# Minimum optical phonon frequency and Young's modulus computed for crystals of space group C2/m

The table lists minimum optical phonon frequency and Young's modulus for 14 crystals of space group C2/m, calculated with MACE-MPA-0 in MACE 0.3.16.

| crystal | min. optical phonon at Γ (cm⁻¹) | Young's modulus (GPa) |
|---|---|---|
| Zr6C5 | 170.88 | 345.9 |
| Ta3W4 | 131.80 | 279.2 |
| MnFe3Ni8 | 124.27 | 250.4 |
| Nb2V4N3 | 115.35 | 233.3 |
| CaZrCo4Si4 | 110.81 | 205.7 |
| Fe3Ni2Pt | 118.05 | 194.0 |
| Pd3Pt2 | 85.19 | 155.9 |
| Sr2SnPbO6 | 66.80 | 146.1 |
| Co3Pd2Si10 | 50.54 | 137.1 |
| Zn4Cu | 65.76 | 86.4 |
| Mn4CdO8 | 69.76 | 78.8 |
| Al6Co | 15.71 | 77.8 |
| Ba2SrSi6 | 68.84 | 76.7 |
| Mn3FeTe4 | 24.27 | 52.5 |

As a rule, the entries with higher minimum optical phonon frequencies also show higher Young's moduli. Ba2SrSi6 and Co3Pd2Si10 go against this: Ba2SrSi6 has the higher minimum optical phonon frequency (68.84 cm⁻¹ against 50.54 cm⁻¹), yet its Young's modulus is lower, 76.7 GPa against 137.1 GPa. The minimum optical phonon frequency is highest for Zr6C5 at 170.88 cm⁻¹ and lowest for Al6Co at 15.71 cm⁻¹.